Calculated mean nearest-neighbour distance, Poisson's ratio and elastic constant C12 of crystals of three elements

Below you will find 10 crystals of three elements. Their mean nearest-neighbour distance, Poisson's ratio and elastic constant C12 were computed with r2SCAN in VASP 6.6.1. Unlike the other columns, the mean atomic mass is taken from the formula and not from the calculations.

| crystal | structure | mean nearest-neighbour distance (Å) | Poisson's ratio | mean atomic mass (u) | C12 (GPa) |
|---|---|---|---|---|---|
| KGeSb | P6_3mc | 2.97 | 0.228 | 77.8 | 17 |
| Ba3PbO | Pm-3m | 2.99 | 0.218 | 127.0 | 22 |
| In2CdSe4 | I-4 | 2.62 | 0.280 | 94.0 | 23 |
| Sr3PbO | Pm-3m | 2.80 | 0.175 | 97.2 | 23 |
| Al2GaAs3 | I-4m2 | 2.46 | 0.245 | 58.1 | 27 |
| CsSbO3 | cubic perovskite | 2.24 | 0.190 | 60.5 | 70 |
| SrWO3 | cubic perovskite | 2.16 | 0.326 | 63.9 | 112 |
| PbAs2O6 | P-31m | 1.92 | 0.294 | 50.3 | 118 |
| LaYO3 | P3m1 | 2.33 | 0.370 | 55.2 | 143 |
| ReMoO6 | P4mm | 1.82 | 0.284 | 47.3 | 221 |

On the whole, a higher elastic constant C12 goes with a higher Poisson's ratio in this table. Expect some exceptions. Compare Sr3PbO with KGeSb: Sr3PbO has a higher elastic constant C12 (23 GPa versus 17 GPa), and still its Poisson's ratio of 0.175 is lower than the 0.228 of KGeSb. We see the same kind of exception with CsSbO3 and In2CdSe4. With 70 GPa, CsSbO3 has a higher elastic constant C12 than In2CdSe4 at 23 GPa, but CsSbO3 has a Poisson's ratio of 0.190, which is lower than the 0.280 found for In2CdSe4. LaYO3 comes out on top in Poisson's ratio, at 0.370, while Sr3PbO sits at the bottom with 0.175.